**Calculated effective electron mass and minimum direct gap of crystals of three elements**

For 10 crystals of three elements, we calculated effective electron mass and minimum direct gap with vdW-DF-cx, using VASP 6.6.1. The results are given in the following table. These calculations start from structures that had previously been relaxed with PBE. The mean atomic mass listed in the table is not a calculated result. It follows directly from the chemical formula.

| crystal | structure | electron mass (mₑ) | mean atomic mass (u) | minimum direct gap (eV) |
|---|---|---|---|---|
| Zr3HfO8 | Amm2 | 0.83 | 48 | 4.22 |
| MgGeO2 | C2/m | 0.76 | 32 | 2.65 |
| K4NaCl5 | C2/m | 0.45 | 36 | 5.12 |
| ScGaO3 | R32 | 0.43 | 33 | 3.75 |
| HfSiC2 | P6_3mc | 0.34 | 58 | 1.06 |
| MgZnO2 | Cm | 0.26 | 30 | 1.89 |
| Mg2Zn3O5 | R3m | 0.22 | 32 | 1.31 |
| Zn4BeS5 | I-4m2 | 0.21 | 43 | 2.35 |
| Zn4BeTe5 | I-4m2 | 0.10 | 91 | 1.35 |
| Zn3Te2Se | Cmc2_1 | 0.08 | 88 | 0.88 |

There is a general tendency for the minimum direct gap to be larger in crystals whose effective electron mass is larger. Not every pair follows the rule. For HfSiC2 the effective electron mass is 0.34 mₑ and for Zn4BeS5 it is 0.21 mₑ, yet the minimum direct gap of HfSiC2 (1.06 eV) is smaller than that of Zn4BeS5 (2.35 eV). The effective electron mass ranges from 0.08 mₑ for Zn3Te2Se to 0.83 mₑ for Zr3HfO8.